Calculated formation energy and band gap for crystals that contain sulfur

This table holds calculated formation energy and band gap for 12 crystals that contain sulfur. The method was r2SCAN, and the program was VASP 6.6.1.

| crystal | structure | formation energy (eV/atom) | band gap (eV) |
|---|---|---|---|
| KS | rock salt | -0.404 | 0.000 |
| Sn2Pb2Se3S | I4/mmm | -0.534 | 0.000 |
| Cu2SiGeAs2S2 | R3m | -0.318 | 0.000 |
| ScP2S4Cl | P4/mmm | -0.523 | 0.000 |
| Cd8Se5S3 | C2/m | -0.664 | 0.165 |
| Zr4HfS10 | R-3m | -1.510 | 0.215 |
| In4TeSeS2 | Fmm2 | -0.504 | 0.217 |
| MgPb3S4 | Pm-3m | -0.802 | 0.288 |
| Zn3Cd2Se2S3 | R3m | -0.843 | 1.745 |
| ScAgS2 | I-42d | -1.298 | 2.020 |
| Mg2Zn2SeS3 | Pmm2 | -1.259 | 2.794 |
| Li2GeS3 | Cmc2_1 | -1.053 | 2.827 |

The formation energy is highest for Cu2SiGeAs2S2 and lowest for Zr4HfS10. A larger band gap tends to go with a lower formation energy, with some exceptions. Zn3Cd2Se2S3 and Zr4HfS10 go against this tendency. The band gap of Zn3Cd2Se2S3 is 1.745 eV and that of Zr4HfS10 is 0.215 eV, but the formation energy of Zn3Cd2Se2S3, -0.843 eV/atom, is higher than that of Zr4HfS10, -1.510 eV/atom. The band gap hardly separates Zr4HfS10 (0.215 eV) from In4TeSeS2 (0.217 eV). Their formation energies, -1.510 eV/atom and -0.504 eV/atom, are clearly apart.